**A comparison of crystals that contain niobium by densities of states near the Fermi level**

My calculations with r2SCAN in VASP gave the densities of states near the Fermi level of the 19 crystals that contain niobium shown in the table. For the geometry of each crystal I used structures relaxed earlier with PBE+D3(BJ). I added the mean atomic mass for comparison. It is taken from the formula and is not an output of the calculations.

```
crystal     structure  DOS within 0.2 eV of the Fermi level (states/eV per atom)  mean atomic mass (u)
NbBiI            P3m1                                                       1.02                 142.9
Nb2SeO3          P3m1                                                       0.99                  52.1
Nb2TeSeS2        P3m1                                                       0.96                  76.1
TaNbSe2S2       P-6m2                                                       0.82                  82.7
NbAsI            P3m1                                                       0.73                  98.2
NbPC2          P6_3mc                                                       0.66                  37.0
NbPtTe4          C2/m                                                       0.61                 133.1
NbPtS4           C2/m                                                       0.60                  69.4
NbReSe2S2        P3m1                                                       0.59                  83.5
NbPt2Te4S2       P3m1                                                       0.55                 117.5
NbMoTe2Se2       P3m1                                                       0.53                 100.3
NbPt2S6          C2/m                                                       0.52                  75.0
NbWSe3S          P3m1                                                       0.47                  91.0
NbWSe2S2         P3m1                                                       0.45                  83.1
NbMoSeS3         P3m1                                                       0.44                  60.7
HfNbSe4          P2/m                                                       0.39                  97.9
NbSnSeS3         P3m1                                                       0.37                  64.5
NbSnS4           P3m1                                                       0.37                  56.6
NbSn2S6         P-3m1                                                       0.26                  58.1
```

I also checked whether the density of states near the Fermi level depends on the mean atomic mass, but the values in the table show no clear link. I found the highest density of states near the Fermi level for NbBiI, at 1.02 states/eV per atom, while the lowest belongs to NbSn2S6, at 0.26 states/eV per atom.

I should point out that these calculations cannot tell whether every one of these crystals can be made. Some of them exist only on paper.